A table of calculated band gap and electron affinity for films with (11-20) faces that contain tin

For 9 films with (11-20) faces that contain tin, the band gap and electron affinity were computed at the LDA level with SIESTA. The values are given in the table. The geometries were taken from an earlier relaxation with PBE.

```
crystal          crystal structure             film  band gap (eV)  electron affinity (eV)
ZnSnO3(11-20)                  R3c            8.0 Å            0.8                   6.210
SnPbSeS(11-20)                 R3m            8.5 Å            1.0                   3.676
Si2GeSn(11-20)                 R3m  6.2 Å, H-capped            1.4                   3.422
SiGe2Sn(11-20)                 R3m  4.2 Å, H-capped            1.8                   3.325
SnPbTeSe(11-20)                R3m            4.5 Å            1.1                   3.735
Si2Ge3Sn(11-20)               P3m1  4.1 Å, H-capped            1.9                   3.183
Si5Sn(11-20)                  P3m1  6.0 Å, H-capped            1.4                   3.501
Si3Sn(11-20)                  P3m1  4.1 Å, H-capped            2.6                   2.974
SiGeSn2(11-20)                P3m1  6.4 Å, H-capped            1.5                   3.502
```

The band gap tended to fall as the electron affinity rose. Against this tendency, the electron affinity of SiGeSn2(11-20) (3.502 eV) exceeded that of Si2GeSn(11-20) (3.422 eV), while the band gap of SiGeSn2(11-20), at 1.5 eV, was larger than that of Si2GeSn(11-20), at 1.4 eV. The largest electron affinity in the table was found for ZnSnO3(11-20), at 6.210 eV, and the smallest for Si3Sn(11-20), at 2.974 eV. The 6 crystals that contain silicon had a mean electron affinity of 3.318 eV, compared with 4.540 eV for the others.